The electron affinity and band gap in the following table were computed in GPAW with HSE06@PBE, for 8 films with (10-10) faces that contain nitrogen. These values were computed on structures that had already been relaxed with PBEsol.

```
crystal	crystal structure	film	electron affinity (eV)	band gap (eV)
AlN(10-10)	wurtzite	10.8 Å	2.64	3.93
AlGa5N6(10-10)	P31m	9.5 Å	3.45	3.35
GaN(10-10)	–	14 Å, Ga at the surface	3.65	2.90
AlGa3In2N6(10-10)	P31m	4.9 Å	4.11	1.85
Ga4InN5(10-10)	–	14 Å, In at the surface	3.98	1.58
Al2InN3(10-10)	–	8 Å, In at the surface	4.03	1.57
AlIn3N4(10-10)	–	12 Å, Al at the surface	4.78	1.13
ZrCdN2(10-10)	R-3m	3.8 Å	4.06	1.02
```

As a rule, a larger electron affinity goes with a smaller band gap in this table, with some exceptions. This does not hold for AlGa3In2N6(10-10) and Al2InN3(10-10). Although AlGa3In2N6(10-10) has a larger electron affinity, 4.11 eV against 4.03 eV, its band gap of 1.85 eV is larger than the 1.57 eV of Al2InN3(10-10). The smallest electron affinity belongs to AlN(10-10), at 2.64 eV. The largest belongs to AlIn3N4(10-10), at 4.78 eV.